**Point defects in crystals that contain arsenic and their maximum gap near the Fermi level, outward shift of the neighbours and maximum shift of a host atom**

The table lists the maximum gap near the Fermi level, outward shift of the neighbours and maximum shift of a host atom of 11 point defects in crystals that contain arsenic. All values were calculated with r2SCAN in VASP.

| crystal | crystal structure | defect | max. gap near the Fermi level (eV) | mean outward shift of neighbours (Å) | max. shift of a host atom (Å) |
|---|---|---|---|---|---|
| AlGa3Sb2As2 | Pmm2 | Ga vacancy (site 2 of 4), cell of 31 atoms | 0.4 | -0.3 | 0.426 |
| Al4Sb2AsP | R3m | Al vacancy (next to 1 P and 3 Sb), cell of 31 atoms | 0.4 | -0.2 | 0.296 |
| AlGa2As3 | Cmc2_1 | Al vacancy, cell of 23 atoms | 1.0 | -0.1 | 0.178 |
| Ga3InAsP3 | Cm | Ga vacancy (site 3 of 3), cell of 31 atoms | 1.5 | -0.1 | 0.176 |
| B6AsP5 | Cm | P vacancy (site 4 of 5), cell of 35 atoms | 0.3 | 0.1 | 0.176 |
| MgSiAs2 | I-42d | Si-on-Mg antisite, cell of 32 atoms | 0.6 | -0.1 | 0.149 |
| GaAlAs2 | Cm | Al vacancy (site 2 of 3), cell of 23 atoms | 1.0 | -0.1 | 0.095 |
| Ga5As3P2 | Imm2 | Ga-on-P antisite, cell of 30 atoms | 0.9 | 0.0 | 0.094 |
| AlGaAsP | P3m1 | P-on-As antisite, cell of 36 atoms | 1.5 | -0.1 | 0.066 |
| LiMgAs | half-Heusler | Mg-on-Li antisite, cell of 24 atoms | 1.7 | 0.0 | 0.056 |
| AlGa4As5 | R3m | Al-on-Ga antisite (site 3 of 4), cell of 40 atoms | 1.2 | 0.0 | 0.004 |

The maximum gap near the Fermi level ranges from 0.3 eV for the P vacancy in B6AsP5 to 1.7 eV for the Mg-on-Li antisite in LiMgAs. The maximum shift of a host atom tends to fall as the maximum gap near the Fermi level rises. The Ga vacancy in Ga3InAsP3 and the Ga-on-P antisite in Ga5As3P2 go against this tendency. The maximum gap near the Fermi level of the Ga vacancy in Ga3InAsP3 is larger (1.5 eV against 0.9 eV), yet its maximum shift of a host atom is larger (0.176 Å against 0.094 Å).